## A survey of crystals that contain sodium by calculated mean nearest-neighbour distance and band gap

For 8 crystals that contain sodium, the mean nearest-neighbour distance and band gap listed here were calculated with PBEsol, using VASP. Only the mean atomic mass was not calculated, since it follows directly from the formula.

\begin{tabular}{lrrr}
\hline
crystal & mean nearest-neighbour distance (Å) & mean atomic mass (u) & band gap (eV) \\
\hline
KNaI2 (P4/mmm) & 3.37 & 79 & 3.41 \\
Na3Bi2 (C2/c) & 3.18 & 97 & 0.00 \\
NaLiTe2 (P3m1) & 2.96 & 71 & 0.00 \\
NaGdSeS (R3m) & 2.83 & 73 & 1.48 \\
Na2MgSe2 (P-4m2) & 2.75 & 46 & 2.23 \\
RbNaH2 (P4/mmm) & 2.75 & 28 & 1.88 \\
NaSbO3 (Pnma) & 2.05 & 39 & 1.45 \\
Na2IBrO6 (P2\_1) & 1.88 & 35 & 3.88 \\
\hline
\end{tabular}

Of the crystals listed, KNaI2 has the largest mean nearest-neighbour distance, 3.37 Å, and Na2IBrO6 the smallest, 1.88 Å. In general, a higher mean atomic mass goes together with a larger mean nearest-neighbour distance, though not in every case. An exception appears with NaSbO3 and RbNaH2. Although NaSbO3 has the higher mean atomic mass (39 u against 28 u), its mean nearest-neighbour distance of 2.05 Å is smaller than the 2.75 Å of RbNaH2. Measured band gaps are usually larger than those calculated with PBEsol.